Table of electron affinity, mean nearest-neighbour distance and minimum direct gap for films that contain scandium

The table below lists the electron affinity, mean nearest-neighbour distance and minimum direct gap of 13 films that contain scandium. All values were calculated with PBE in Quantum ESPRESSO.

```
crystal           crystal structure                     film  electron affinity (eV)  mean nearest-neighbour distance (Å)  minimum direct gap (eV)
YSc2In2N5(110)                 I4mm                    4.7 Å                   3.521                                 2.22                      0.2
YSc2GaN4(110)                     –  10 Å, Ga at the surface                   4.476                                 2.16                      0.3
YSc4N5(100)                    C2/m                   14.1 Å                   3.497                                 2.16                      0.3
Sc2InN3(10-10)                P-3m1                   11.3 Å                   3.420                                 2.14                      0.4
YScInN3(11-20)                 P3m1                    6.7 Å                   2.907                                 2.15                      0.9
Ba2ScTaS6(11-20)                R-3                   10.6 Å                   4.883                                 2.54                      1.0
Sc2GeTe3Se(010)                Imm2                    5.9 Å                   4.205                                 2.72                      1.0
ScGaN2(11-20)                  P3m1                    6.7 Å                   2.574                                 1.96                      1.9
ScIn3O6(0001)                     –  10 Å, Sc at the surface                   4.507                                 2.09                      1.9
Sc2Al5N7(11-20)                   –  11 Å, Sc at the surface                   1.739                                 1.92                      2.0
YScO3(100)                     Pnma                    5.7 Å                   2.535                                 2.04                      3.1
ScAlO3(001)                    C2/m                    6.4 Å                   2.333                                 1.93                      4.0
Sc2Si2O7(110)                  C2/m                   15.4 Å                   3.179                                 1.72                      4.1
```

The minimum direct gap ranges from 0.2 eV for YSc2In2N5(110) to 4.1 eV for Sc2Si2O7(110). Crystals with a larger mean nearest-neighbour distance mostly have a smaller minimum direct gap, though this is a tendency and not a strict rule. Sc2GeTe3Se(010) and YSc2GaN4(110) go against this trend. Sc2GeTe3Se(010) has the larger mean nearest-neighbour distance of the two (2.72 Å against 2.16 Å), yet its minimum direct gap (1.0 eV) is larger than that of YSc2GaN4(110) (0.3 eV). The mean minimum direct gap is 3.3 eV for the 4 crystals that contain oxygen and 0.9 eV for all others. Although the mean nearest-neighbour distance of Sc2Al5N7(11-20) (1.92 Å) is close to that of ScAlO3(001) (1.93 Å), their minimum direct gaps differ clearly, at 2.0 eV and 4.0 eV.